Calculations with HSE06@PBE in GPAW gave the band gaps of 12 crystals of space group R-3m that contain phosphorus shown in the table. Before the property calculations, each structure was relaxed with PBEsol. Mean atomic mass is derived from the formula, not from the calculations.

| crystal | mean atomic mass (u) | band gap (eV) |
|---|---|---|
| Ca3P2O8 | 23.86 | 7.59 |
| Ca2PI | 59.51 | 2.43 |
| Ca2PBr | 47.76 | 2.39 |
| Ca2PCl | 36.65 | 2.32 |
| Sr2PI | 83.28 | 2.30 |
| Ba2PCl | 85.27 | 1.82 |
| Li9P2N | 11.53 | 1.76 |
| K4CdP2 | 47.25 | 1.52 |
| Li4PCl | 15.70 | 1.49 |
| Mg6As3P | 40.16 | 1.37 |
| BaP2C | 52.82 | 1.26 |
| Mg6AsP3 | 31.37 | 1.23 |

- In this table, band gap does not follow mean atomic mass in any clear way.
- For the 4 entries that contain calcium, the mean band gap is 3.68 eV. It is 1.59 eV for all other entries.
- Band gap increases at every step down the group in the series Ca2PCl 2.32 eV, Ca2PBr 2.39 eV, Ca2PI 2.43 eV.